### Comparison of crystals that contain phosphorus by estimated Vickers hardness and volume per atom

Runs with PET-MAD-S 1.6+D3(BJ) in UPET give the estimated Vickers hardness and volume per atom of 11 crystals that contain phosphorus shown below. The formula alone fixes the mean atomic mass, so no calculation enters that column.

```
crystal,estimated Vickers hardness (GPa),volume per atom (Å³),mean atomic mass (u)
In3SbAsP (Imm2),3.78,29.1,95
In6As5P (P3m1),4.01,27.5,91
In3AsP2 (Cm),4.33,26.2,80
In3AsP2 (Imm2),4.18,26.2,80
Ga2In2SbAsP2 (Pm),4.97,25.2,78
AlIn2AsP2 (Cm),5.04,24.4,66
AlGa3In2As3P3 (P1),5.84,22.9,65
Ga3InP4 (P-43m),6.72,21.2,56
Al7Sb4P3 (R3m),5.02,25.1,55
Al2InAsP2 (P3m1),5.76,22.7,51
Al5As3P2 (Imm2),6.53,21.6,42
```

Of all entries, Ga3InP4 has the highest estimated Vickers hardness, 6.72 GPa, and In3SbAsP the lowest, 3.78 GPa. Across the table, estimated Vickers hardnesses and volumes per atom mostly move in opposite directions.

Compare AlGa3In2As3P3 with Al2InAsP2: the estimated Vickers hardness of AlGa3In2As3P3 is higher at 5.84 GPa (against 5.76 GPa), but its volume per atom of 22.9 Å³ is larger than the 22.7 Å³ of Al2InAsP2. Splitting the table gives a mean estimated Vickers hardness of 5.84 GPa for the 3 crystals that contain gallium and 4.83 GPa for the rest. These calculations do not show whether all of these crystals can be made. Some exist only on paper.